Calculated density, Young's modulus, minimum optical phonon frequency and transverse speed of sound of crystals of four elements

The density, Young's modulus, minimum optical phonon frequency and transverse speed of sound given below for 10 crystals of four elements were obtained from PET-OMat-S calculations performed with UPET 0.3.1.

| crystal | structure | density (g/cm³) | Young's modulus (GPa) | min. optical phonon at Γ (cm⁻¹) | transverse speed of sound (km/s) |
|---|---|---|---|---|---|
| Mg3Hg2Se3S2 | R3m | 4.784 | 42.95 | 24 | 1.8 |
| KBaV2O6 | Fm-3m | 5.138 | 261.86 | −602 | 4.6 |
| ZrV2MoSi4 | Pmm2 | 5.551 | 137.38 | 70 | 3.0 |
| Zn2Pb3Se2S3 | Cm | 5.937 | 31.04 | 33 | 1.4 |
| HfCoCu2Se4 | I-42m | 6.167 | 38.04 | 50 | 1.5 |
| LiNdMgHg | F-43m | 6.436 | 26.51 | 84 | 1.2 |
| Y2Pd2SiTe | R3m | 6.607 | 90.70 | 65 | 2.3 |
| Co2Ni6Si3Ge | P3m1 | 7.823 | 152.01 | 73 | 2.7 |
| HgPb2Te2Se | I4/mmm | 8.026 | 43.37 | −56 | 1.5 |
| HfWSi2Ge2 | C2 | 9.957 | 240.20 | 101 | 3.1 |

The transverse speed of sound ranges from 1.2 km/s for LiNdMgHg to 4.6 km/s for KBaV2O6. In most cases, a crystal whose Young's modulus is higher also has a transverse speed of sound that is higher. The trend does not hold for Co2Ni6Si3Ge and ZrV2MoSi4. The Young's modulus is higher for Co2Ni6Si3Ge (152.01 GPa) than for ZrV2MoSi4 (137.38 GPa), but the transverse speed of sound of Co2Ni6Si3Ge, 2.7 km/s, is lower than the 3.0 km/s of ZrV2MoSi4. Imaginary phonon frequencies are listed here as negative numbers. Their presence shows that the structure is not stable in the form considered.